Listed are 11 crystals that contain germanium with their net spin moment per atom and band gap on the k-point mesh, as calculated with PBE+U in VASP. Gaps under 0.1 eV are given as zero.

```
crystal,net moment per atom (μB),gap on the k-point mesh (eV)
CaCr2Ge2O8 (P-3c1),0.00,2.1
LiNiGe3O8 (Pc),0.00,2.1
NaNiGeO4 (P2_12_12_1),0.00,2.0
Sr2FeGe2O7 (P-42_1m),0.00,1.8
Y3Cr5GeO14 (P3),0.65,1.7
K3CoGe2O7 (C2/c),0.31,1.5
MnCoGe2O6 (C2/c),0.80,1.3
GdNi9Ge4 (I4/mcm),0.52,0.0
Gd2CoGe2 (C2/m),2.87,0.0
EuGe6C8 (Imm2),0.46,0.0
LiGd2SiGe2 (Pnnm),2.45,0.0
```

A larger net spin moment per atom tends to go with a smaller band gap on the k-point mesh. The tendency does not hold for MnCoGe2O6 and EuGe6C8: the net spin moment per atom of MnCoGe2O6 is larger (0.80 μB against 0.46 μB), while its band gap on the k-point mesh is larger (1.3 eV against 0.0 eV).